This table contains 11 crystals that contain titanium. For each, the basal-plane Drude plasma energy, c-axis product of resistivity and mean free path, elastic constant C13 and formation energy were calculated with r2SCAN in the unnamed plane-wave code.

| crystal | structure | basal-plane Drude plasma energy (eV) | c-axis product of resistivity and mean free path (×10⁻¹⁶ Ω m²) | C13 (GPa) | formation energy (eV/atom) |
|---|---|---|---|---|---|
| TiMoC | I-4m2 | 3.054 | 15.50 | 127.94 | -0.4729 |
| TiH2 | I4/mmm | 3.182 | 14.70 | 116.76 | -0.5497 |
| ZrTiC2 | P4/mmm | 3.280 | 26.08 | 113.13 | -0.9526 |
| TiAlW2 | P4/mmm | 3.677 | 5.95 | 116.58 | 0.0406 |
| Ti2AlCu | P4/mmm | 3.990 | 21.90 | 111.77 | -0.2501 |
| TiAl | P4/mmm | 5.175 | 10.71 | 87.55 | -0.4537 |
| Hf2TiC2N | P-3m1 | 5.716 | 29.36 | 119.66 | -1.4091 |
| Hf2TiCN2 | P-3m1 | 5.955 | 11.74 | 149.19 | -1.6520 |
| HfTi2CN2 | P-3m1 | 6.406 | 16.92 | 146.50 | -1.6546 |
| HfTiB2 | P4/mmm | 7.073 | 6.55 | 59.79 | -0.3800 |
| HfTi2N3 | I4/mmm | 7.785 | 23.07 | 120.84 | -1.9135 |

In most cases, a higher elastic constant C13 goes with a lower formation energy. The tendency does not hold for TiAlW2 compared with TiAl. Although the elastic constant C13 of TiAlW2 is higher, at 116.58 GPa against 87.55 GPa, its formation energy of 0.0406 eV/atom is higher than the -0.4537 eV/atom of TiAl.

Likewise, TiMoC has a higher elastic constant C13 than ZrTiC2 (127.94 GPa against 113.13 GPa) and still shows a higher formation energy (-0.4729 eV/atom against -0.9526 eV/atom). The elastic constant C13 ranges from 59.79 GPa for HfTiB2 to 149.19 GPa for Hf2TiCN2.